# A table of electron affinity, minimum direct gap and ionisation energy for films that contain indium

This table lists the electron affinity, minimum direct gap and ionisation energy of 8 films that contain indium. The values were calculated with r2SCAN+D3(BJ) in GPAW. These calculations start from structures that had already been relaxed with PBE.

```
crystal          crystal structure                     film  electron affinity (eV)  minimum direct gap (eV)  ionisation energy (eV)
GaInAsP(11-20)                P3m1                    6.2 Å                     4.3                     1.70                    5.63
InN(11-20)                wurtzite                    9.0 Å                     4.9                     0.61                    5.49
GaInAs2(11-20)                P3m1                    8.4 Å                     3.9                     1.44                    5.38
CuInS2(110)                  I-42d                    7.9 Å                     4.4                     0.87                    5.23
GaIn2As3(11-20)               P3m1                    8.6 Å                     4.0                     1.17                    5.20
Li2InCuP2(001)                   –   7 Å, Li at the surface                     2.6                     1.00                    3.52
Al5In2N7(0001)                   –  15 Å, In at the surface                     2.2                     0.55                    2.57
Na2InCuP2(001)                   –   7 Å, Na at the surface                     1.8                     0.46                    2.25
```

In most cases, a larger electron affinity goes with a higher ionisation energy. The trend does not hold for InN(11-20) and GaInAsP(11-20). InN(11-20) has an electron affinity of 4.9 eV, while GaInAsP(11-20) has 4.3 eV. However, InN(11-20) has an ionisation energy of 5.49 eV, which is lower than the 5.63 eV of GaInAsP(11-20). The largest electron affinity in the table belongs to InN(11-20) (4.9 eV). The smallest electron affinity belongs to Na2InCuP2(001) (1.8 eV).